# Table of Fermi velocity and formation energy for crystals that contain rhodium

Using GPAW with WC, we computed the Fermi velocity and formation energy of 10 crystals that contain rhodium. The results are listed in the table.

```
crystal  structure  mean Fermi velocity (×10⁵ m/s)  formation energy (eV/atom)
Cd2Rh       P4/mmm                            7.49                      −0.129
Al2Rh       P4/mmm                            7.28                      −0.687
LiAl2Rh    Heusler                            8.13                      −0.696
TiRh2W      P4/mmm                            4.07                      −0.420
ZrRh     CsCl type                            5.55                      −0.772
LiSc2Rh    Heusler                            3.99                      −0.541
FeRh     CsCl type                            3.03                       0.022
LiIn2Rh    Heusler                            8.96                      −0.452
LiZn2Rh    Heusler                            8.62                      −0.389
LiGa2Rh    Heusler                            8.12                      −0.569
```

Within this set of crystals, formation energy and Fermi velocity showed no clear connection. Going down the group in the series LiAl2Rh 8.13 ×10⁵ m/s, LiGa2Rh 8.12 ×10⁵ m/s, LiIn2Rh 8.96 ×10⁵ m/s, the Fermi velocity neither rose nor fell all the way.